Crystals of two elements and their Drude plasma energy, volume per atom, product of resistivity and mean free path and maximum zone-centre phonon frequency without LO shift

This table presents the Drude plasma energy, volume per atom, product of resistivity and mean free path and maximum zone-centre phonon frequency without LO shift of 6 crystals of two elements. The values were computed with LDA using VASP.

| crystal | structure | Drude plasma energy (eV) | volume per atom (Å³) | resistivity × mean free path (×10⁻¹⁶ Ω m²) | max. phonon at Γ, no LO shift (cm⁻¹) |
|---|---|---|---|---|---|
| VCr | CsCl type | 7.79 | 11.59 | 5.4 | 330.9 |
| ZrN | rock salt | 9.02 | 11.62 | 6.5 | 512.4 |
| NiRu2 | P-3m1 | 7.66 | 12.30 | 4.2 | 266.1 |
| AlRh | CsCl type | 5.01 | 12.88 | 16.6 | 294.6 |
| LiAg | CsCl type | 7.93 | 14.21 | 8.8 | 355.6 |
| LaAg | CsCl type | 5.44 | 25.47 | 9.4 | 108.0 |

The extremes of the maximum zone-centre phonon frequency without LO shift in this set are ZrN, at 512.4 cm⁻¹, and LaAg, at 108.0 cm⁻¹, the former being the highest and the latter the lowest. As a rule, those crystals whose Drude plasma energy is higher also have a maximum zone-centre phonon frequency without LO shift that is higher. Not every crystal fits. NiRu2 has a higher Drude plasma energy than AlRh (7.66 eV against 5.01 eV), but a lower maximum zone-centre phonon frequency without LO shift (266.1 cm⁻¹ against 294.6 cm⁻¹).

Because LDA generally underestimates volumes slightly, the resulting densities are usually a little too high.